Table of density and band gap for crystals of space group Cm

Using the unnamed code, I obtained the density and band gap of 10 crystals of space group Cm at the PBEsol level. These calculated values are listed in the table. The mean atomic mass is given for reference and comes from the chemical formula, not from any calculation.

```
crystal,mean atomic mass (u),density (g/cm³),band gap (eV)
Mg5CdS6,35.52,2.58,2.806
Mg5Se2S3,37.56,2.61,2.724
Al3InAsP3,45.45,3.41,1.357
MgCdTeS,74.09,4.38,1.169
AlIn3O6,46.74,6.39,1.123
Al2GaInSb2AsP,73.49,4.64,0.566
ZnCd2TeSe2,95.96,5.70,0.553
Co4SiGe3,60.21,7.97,0.000
TiV2RuO8,31.57,4.59,0.000
Ga4Sb2AsP,78.54,5.24,0.000
```

The density and the band gap broadly run against each other in this table. A higher density usually comes with a smaller band gap. An exception is AlIn3O6: its density of 6.39 g/cm³ is higher than that of TiV2RuO8 (4.59 g/cm³), but its band gap is larger, 1.123 eV compared with 0.000 eV. I find a mean density of 3.19 g/cm³ for the 3 crystals that contain magnesium, and of 5.42 g/cm³ for the rest. At 7.97 g/cm³, the density of Co4SiGe3 is the highest in the table. The lowest density, 2.58 g/cm³, belongs to Mg5CdS6.